## Formation energy and lattice parameter a: results for crystals of space group P422 that contain tellurium

We ran PBEsol calculations in VASP for 10 crystals of space group P422 that contain tellurium. The table shows the resulting formation energy and lattice parameter a.

| crystal | formation energy (eV/atom) | a (Å) |
|---|---|---|
| ZrMoTe8 | -0.36 | 6.4660 |
| ZrVTe8 | -0.39 | 6.4315 |
| TaNbTe8 | -0.30 | 6.5042 |
| WGeTe8 | 0.11 | 6.4183 |
| TiWTe8 | -0.22 | 6.4466 |
| HfWTe8 | -0.26 | 6.4776 |
| K3NaIn4Te8 | -0.64 | 8.4722 |
| WSnTe8 | 0.05 | 6.4484 |
| KNa3In4Te8 | -0.58 | 8.3005 |
| ZrWTe8 | -0.30 | 6.4806 |

The lattice parameter a and the formation energy mostly run against each other: a larger lattice parameter a usually means a lower formation energy. Compare HfWTe8 and ZrVTe8. HfWTe8 has a larger lattice parameter a (6.4776 Å, against 6.4315 Å for ZrVTe8), but a higher formation energy (-0.26 eV/atom, against -0.39 eV/atom). Crystals that contain tungsten (5 of them) average 6.4543 Å in lattice parameter a, the rest 7.2349 Å. The largest lattice parameter a is found for K3NaIn4Te8 (8.4722 Å), the smallest lattice parameter a for WGeTe8 (6.4183 Å).